This page collects the density and volume per atom of 12 crystals of space group Pmm2, as calculated with r2SCAN in the unnamed plane-wave code.

```
crystal,density (g/cm³),volume per atom (Å³)
RbScSeO,3.5,26.814
Ba10Al10InBi,4.5,32.851
InCu6Sn,8.5,14.941
GaInSbAs,5.5,28.691
Y2Sc3AlIn2N8,5.8,12.182
BaSrTi2O6,5.6,12.443
Sr2AlGaGe2,4.6,25.165
HfTi2GeO8,5.8,11.346
SiGe7,5.0,22.437
LiZrNbCo,6.6,15.727
AlInAsN,5.3,18.240
Ta2O5,8.5,12.398
```

Y2Sc3AlIn2N8 and Ta2O5 have almost the same volume per atom (12.182 Å³ and 12.398 Å³), but their density differs clearly: 5.8 g/cm³ against 8.5 g/cm³. On the whole, crystals with a larger volume per atom have a lower density, though the trend is not strict. Comparing InCu6Sn and Y2Sc3AlIn2N8 shows an exception. The volume per atom is larger for InCu6Sn (14.941 Å³) than for Y2Sc3AlIn2N8 (12.182 Å³). The density, however, is higher for InCu6Sn (8.5 g/cm³) than for Y2Sc3AlIn2N8 (5.8 g/cm³). Why is InCu6Sn denser than Y2Sc3AlIn2N8 when its volume per atom is larger? Its average atomic mass is 76.9 u, against 42.6 u for Y2Sc3AlIn2N8, and that is what decides it. It should be kept in mind that this sort of calculation does not establish whether the crystals can be made, and some are purely hypothetical.